## The density of states near the Fermi level and volume per atom of crystals that contain palladium

The density of states near the Fermi level and volume per atom of 9 crystals that contain palladium were obtained from r2SCAN calculations run in VASP, and the results are tabulated here. The mean atomic mass is not a calculated result. It follows directly from the formula.

\begin{tabular}{lrrr}
\hline
crystal & mean atomic mass (u) & DOS within 0.2 eV of the Fermi level (states/eV per atom) & volume per atom (Å³) \\
\hline
Mn3PdN (Pm-3m) & 57 & 0.6 & 12.8 \\
Co2PdSi6 (P-3m1) & 44 & 0.2 & 13.5 \\
ZnPd (P4/mmm) & 86 & 0.2 & 14.0 \\
NiPd5Si2Ge (Amm2) & 80 & 0.2 & 14.0 \\
Ti2TaPd3Si3 (Amm2) & 76 & 0.4 & 14.9 \\
Pd2SiGe (Pmma) & 78 & 0.2 & 15.0 \\
Ag6AuPd (P4/mmm) & 119 & 0.2 & 17.0 \\
Pd3Se2 (R32) & 95 & 0.4 & 18.9 \\
In6Pd (P4/mmm) & 114 & 0.4 & 24.6 \\
\hline
\end{tabular}

For In6Pd the volume per atom is 24.6 Å³. No crystal in the table goes above that. For Mn3PdN it is 12.8 Å³, and none goes below. A rough rule holds in this set. A higher mean atomic mass tends to come with a larger volume per atom. Treat it as a tendency only. The trend does not hold for every pair. Compare ZnPd with Pd2SiGe. The mean atomic mass of ZnPd is 86 u, that of Pd2SiGe is 78 u. But the volume per atom of ZnPd is smaller, at 14.0 Å³ against 15.0 Å³.